**Shear modulus, mean nearest-neighbour distance, transverse speed of sound and elastic constant C11 of crystals of two elements**

The table lists the shear modulus, mean nearest-neighbour distance, transverse speed of sound and elastic constant C11 of 16 crystals of two elements. All values were calculated with r2SCAN+D3(BJ) in VASP.

```
crystal,structure,shear modulus (GPa),mean nearest-neighbour distance (Å),transverse speed of sound (km/s),C11 (GPa)
CuBr,wurtzite,10.68,2.425,1.41,65.2
Sr2Si,antifluorite,20.12,3.286,2.55,72.0
SrH2,fluorite,26.95,2.524,2.99,75.1
Ca2Si,antifluorite,28.66,3.085,3.80,91.9
Ga2Au,antifluorite,9.90,2.626,0.99,102.6
AlSb,wurtzite,31.82,2.662,2.74,104.9
GaSb,wurtzite,34.02,2.638,2.46,105.5
Mg3P2,P-3m1,34.01,2.563,3.79,132.0
Mg2Si,antifluorite,53.62,2.723,5.12,133.5
Cu2O,Pn-3m,3.38,1.835,0.74,137.7
AlP,zinc blende,52.24,2.360,4.69,140.1
As3P,R-3m,31.07,2.383,2.45,141.1
AlP,Pa-3,59.17,2.309,4.78,166.0
InN,wurtzite,56.56,2.157,2.86,225.7
GaN,wurtzite,115.26,1.944,4.34,373.2
RuS2,Pa-3,135.59,2.231,4.67,445.8
```

A higher shear modulus usually means a higher transverse speed of sound in this table. The link is a tendency, not an exact one. An exception appears with GaSb and SrH2. Of the two, GaSb has the higher shear modulus: 34.02 GPa versus 26.95 GPa. Its transverse speed of sound, however, is lower: 2.46 km/s versus 2.99 km/s. The range of the transverse speed of sound runs from 0.74 km/s for Cu2O to 5.12 km/s for Mg2Si. In Mg2Si 5.12 km/s, Ca2Si 3.80 km/s, Sr2Si 2.55 km/s, one element moves down its group. At each step the transverse speed of sound decreases.